# Results for selenium vacancies: density of states near the Fermi level and maximum shift of a host atom

Calculated density of states near the Fermi level and maximum shift of a host atom for 12 selenium vacancies are given in the table. The calculations used PBE+D3(BJ) as implemented in GPAW.

| crystal | crystal structure | defect | DOS within 0.4 eV of the Fermi level (states/eV per atom) | max. shift of a host atom (Å) |
|---|---|---|---|---|
| TiPtSe3S | P3m1 | Se vacancy (site 3 of 3), cell of 23 atoms | 0.386 | 0.046 |
| TiPtSe4 | P-3m1 | Se vacancy (next to 3 Pt), cell of 23 atoms | 0.384 | 0.046 |
| TaMoSe2S2 | P-6m2 | Se vacancy, cell of 23 atoms | 0.438 | 0.049 |
| VMoSe2S2 | P3m1 | Se vacancy (next to 3 Mo), cell of 23 atoms | 0.368 | 0.050 |
| TaMo3Se8 | P-6m2 | Se vacancy (site 3 of 4), cell of 35 atoms | 0.258 | 0.070 |
| GeSeS | P3m1 | Se vacancy (site 1 of 2), cell of 23 atoms | 0.240 | 0.086 |
| NbMoSe3S | P3m1 | Se vacancy (site 1 of 3), cell of 23 atoms | 0.290 | 0.237 |
| TiSn3Se8 | P2/m | Se vacancy (site 1 of 3), cell of 23 atoms | 0.354 | 0.241 |
| TiSe2 | CdI2 type | Se vacancy, cell of 26 atoms | 0.409 | 0.285 |
| NbWSe2S2 | P3m1 | Se vacancy (next to 3 Nb), cell of 23 atoms | 0.264 | 0.297 |
| TaSnSe4 | P2/m | Se vacancy (next to 2 Sn and 1 Ta), cell of 23 atoms | 0.287 | 0.474 |
| Ta3NbSe8 | P-6m2 | Se vacancy (site 4 of 4), cell of 35 atoms | 0.511 | 0.547 |

Within this table, knowing the density of states near the Fermi level of a crystal tells one little about its maximum shift of a host atom. The 3 crystals that contain niobium have a mean maximum shift of a host atom of 0.360 Å, against 0.150 Å for the others.